Films with (001) faces that contain oxygen: electron affinity and band gap

We calculated the electron affinity and band gap for 7 films with (001) faces that contain oxygen using PBEsol in GPAW, and the results are gathered in the table.

| crystal | crystal structure | film | electron affinity (eV) | band gap (eV) |
|---|---|---|---|---|
| TiGeO4(001) | I4_1/a | 5.1 Å | 4.6 | 2.87 |
| SrO(001) | rock salt | 12.8 Å | 1.1 | 2.59 |
| Hf3Se2O4(001) | – | 8 Å, Se at the surface | 4.9 | 0.90 |
| TaAlO4(001) | C2/m | 12.3 Å | 3.1 | 3.82 |
| HfO2(001) | – | 8 Å, Hf at the surface | 2.1 | 3.19 |
| YTaO4(001) | P2_1 | 5.3 Å | 1.1 | 2.48 |
| BiAsO4(001) | I4_1/a | 5.8 Å | 4.6 | 2.66 |

The band gap does not appear to depend in any clear way on the electron affinity for these crystals. The band gap spans a range from 0.90 eV for Hf3Se2O4(001) up to 3.82 eV for TaAlO4(001), which mark the smallest and largest values in the set.